# Computed maximum shift of a host atom and density of states near the Fermi level for fluorine interstitials

The table lists the maximum shift of a host atom and density of states near the Fermi level of 6 fluorine interstitials, all calculated with PBE in the unnamed code.

```json
[
  {"crystal": "BaCaGa4P4", "crystal structure": "P-3m1", "defect": "F interstitial, cell of 31 atoms", "max. shift of a host atom (Å)": 0.23, "DOS within 0.4 eV of the Fermi level (states/eV per atom)": 0.11},
  {"crystal": "Sn", "crystal structure": "diamond", "defect": "F interstitial, cell of 33 atoms", "max. shift of a host atom (Å)": 0.41, "DOS within 0.4 eV of the Fermi level (states/eV per atom)": 0.14},
  {"crystal": "Ca3Cu2Cl2O4", "crystal structure": "I4/mmm", "defect": "F interstitial, cell of 45 atoms", "max. shift of a host atom (Å)": 0.45, "DOS within 0.4 eV of the Fermi level (states/eV per atom)": 0.16},
  {"crystal": "ZnSiSb2", "crystal structure": "R3m", "defect": "F interstitial, cell of 29 atoms", "max. shift of a host atom (Å)": 1.26, "DOS within 0.4 eV of the Fermi level (states/eV per atom)": 0.21},
  {"crystal": "Fe2TeO6", "crystal structure": "P4_2/mnm", "defect": "F interstitial, cell of 37 atoms", "max. shift of a host atom (Å)": 0.70, "DOS within 0.4 eV of the Fermi level (states/eV per atom)": 0.33},
  {"crystal": "CoO", "crystal structure": "R-3m", "defect": "F interstitial, cell of 29 atoms", "max. shift of a host atom (Å)": 0.99, "DOS within 0.4 eV of the Fermi level (states/eV per atom)": 0.77}
]
```

Among these crystals, the F interstitial in ZnSiSb2 has the largest maximum shift of a host atom, at 1.26 Å, while the F interstitial in BaCaGa4P4 has the smallest, at 0.23 Å. The maximum shift of a host atom and the density of states near the Fermi level tend to rise together: crystals with a larger maximum shift of a host atom mostly show a higher density of states near the Fermi level. Compare the F interstitial in ZnSiSb2 and the F interstitial in Fe2TeO6. Although the maximum shift of a host atom of the F interstitial in ZnSiSb2 is larger (1.26 Å against 0.70 Å), its density of states near the Fermi level (0.21 states/eV per atom) is lower than the 0.33 states/eV per atom of the F interstitial in Fe2TeO6.